## A look at ionisation energy and band gap across films that contain phosphorus

Below you'll find the ionisation energy and band gap of 12 films that contain phosphorus. Everything was calculated in VASP at the HSE03 level. The atomic positions and cells were relaxed with PBE first.

```
crystal,crystal structure,film,ionisation energy (eV),band gap (eV)
Na3P(0001),P6_3/mmc,4.4 Å,2.80,0.79
In2PN(11-20),P3m1,9.7 Å,5.28,0.57
ZnSnAsP(010),Cc,12.3 Å,5.30,0.99
Ga4As3P(11-20),R3m,10.1 Å,5.34,1.33
Ga2SbP(100),Pmn2_1,8.3 Å,5.39,1.72
InP(10-10),wurtzite,7.3 Å,5.48,1.69
B2SbP(11-20),P3m1,3.5 Å,5.52,1.31
In3AsP2(100),I-4m2,4.3 Å,5.53,2.18
In2AsP(11-20),P3m1,4.3 Å,5.76,2.40
Al5As2P3(11-20),R3m,5.9 Å,5.80,0.81
Al2AsP(11-20),R3m,7.9 Å,5.90,1.77
ZnGeP2(110),I-42d,3.9 Å,6.08,1.84
```

ZnGeP2(110) has the highest ionisation energy here, 6.08 eV. At the other end is Na3P(0001), with 2.80 eV. There's a general trend here: the larger the band gap, the higher the ionisation energy, more or less. It doesn't hold for Ga2SbP(100) compared with Al5As2P3(11-20). Its band gap is larger (1.72 eV against 0.81 eV), yet its ionisation energy, at 5.39 eV, is lower than that of Al5As2P3(11-20), at 5.80 eV.